**Calculated Fermi velocity, minimum optical phonon frequency and maximum zone-centre phonon frequency without LO shift of crystals of space group P4/mmm**

In the table I have put together the Fermi velocity, minimum optical phonon frequency and maximum zone-centre phonon frequency without LO shift of 12 crystals of space group P4/mmm. I calculated every value myself in SIESTA at the AM05 level.

```json
[
  {"crystal": "NiCu2Ag", "mean Fermi velocity (×10⁵ m/s)": 4.8, "min. optical phonon at Γ (cm⁻¹)": 117.7, "max. phonon at Γ, no LO shift (cm⁻¹)": 259.2},
  {"crystal": "CdCuO2", "mean Fermi velocity (×10⁵ m/s)": 5.8, "min. optical phonon at Γ (cm⁻¹)": -169.8, "max. phonon at Γ, no LO shift (cm⁻¹)": 596.3},
  {"crystal": "AgMo", "mean Fermi velocity (×10⁵ m/s)": 5.9, "min. optical phonon at Γ (cm⁻¹)": 135.6, "max. phonon at Γ, no LO shift (cm⁻¹)": 219.6},
  {"crystal": "TaAlCo2", "mean Fermi velocity (×10⁵ m/s)": 3.7, "min. optical phonon at Γ (cm⁻¹)": 144.3, "max. phonon at Γ, no LO shift (cm⁻¹)": 357.5},
  {"crystal": "TaMoC2", "mean Fermi velocity (×10⁵ m/s)": 7.1, "min. optical phonon at Γ (cm⁻¹)": 142.6, "max. phonon at Γ, no LO shift (cm⁻¹)": 615.2},
  {"crystal": "Cu2AgRh", "mean Fermi velocity (×10⁵ m/s)": 4.5, "min. optical phonon at Γ (cm⁻¹)": 48.0, "max. phonon at Γ, no LO shift (cm⁻¹)": 258.2},
  {"crystal": "FeNi", "mean Fermi velocity (×10⁵ m/s)": 4.6, "min. optical phonon at Γ (cm⁻¹)": 227.9, "max. phonon at Γ, no LO shift (cm⁻¹)": 309.1},
  {"crystal": "TaNbC2", "mean Fermi velocity (×10⁵ m/s)": 8.7, "min. optical phonon at Γ (cm⁻¹)": 183.2, "max. phonon at Γ, no LO shift (cm⁻¹)": 619.4},
  {"crystal": "HfTaC2", "mean Fermi velocity (×10⁵ m/s)": 8.1, "min. optical phonon at Γ (cm⁻¹)": 163.1, "max. phonon at Γ, no LO shift (cm⁻¹)": 648.4},
  {"crystal": "AlGaCo2", "mean Fermi velocity (×10⁵ m/s)": 2.6, "min. optical phonon at Γ (cm⁻¹)": 195.5, "max. phonon at Γ, no LO shift (cm⁻¹)": 376.0},
  {"crystal": "MgIn", "mean Fermi velocity (×10⁵ m/s)": 13.2, "min. optical phonon at Γ (cm⁻¹)": 148.4, "max. phonon at Γ, no LO shift (cm⁻¹)": 214.1},
  {"crystal": "NbAlCo2", "mean Fermi velocity (×10⁵ m/s)": 3.8, "min. optical phonon at Γ (cm⁻¹)": 170.6, "max. phonon at Γ, no LO shift (cm⁻¹)": 354.6}
]
```

The Fermi velocity ranges from 2.6 ×10⁵ m/s for AlGaCo2 to 13.2 ×10⁵ m/s for MgIn. As far as this table shows, the maximum zone-centre phonon frequency without LO shift does not follow the Fermi velocity in any obvious way. The mean Fermi velocity is 3.4 ×10⁵ m/s among the 3 crystals that contain aluminium and 7.0 ×10⁵ m/s among those that do not.

A note on reading the table: I wrote imaginary frequencies with a minus sign, so any negative value means the structure is unstable in this form.